In this section we look at 7 indium-doped crystals that contain germanium, whose density of states near the Fermi level and substitution energy were calculated with PBEsol in VASP and are given in the table below.

| crystal | crystal structure | defect | DOS within 0.4 eV of the Fermi level (states/eV per atom) | substitution energy (eV) |
|---|---|---|---|---|
| Si3Ge2Sn | P3m1 | In-doped, cell of 24 atoms | 0.1 | 0.199 |
| CaGe2 | P6_3mc | In-doped, cell of 24 atoms | 0.1 | 0.339 |
| SiGe3Sn2 | P3m1 | In-doped, cell of 24 atoms | 0.1 | 0.338 |
| Si7Ge | R3 | In-doped, cell of 32 atoms | 0.2 | 0.632 |
| GeSn2C | R3m | In-doped, cell of 28 atoms | 0.2 | -0.421 |
| CdGeP2 | R3m | In-doped, cell of 28 atoms | 0.2 | -0.584 |
| NiPt3Si3Ge | Pm | In-doped, cell of 32 atoms | 0.3 | 0.602 |

For these crystals, knowing the density of states near the Fermi level tells us little about the substitution energy, since the two are not clearly related here. Here the defects are neutral, and any atoms added or removed are exchanged with the pure elements when computing their energies.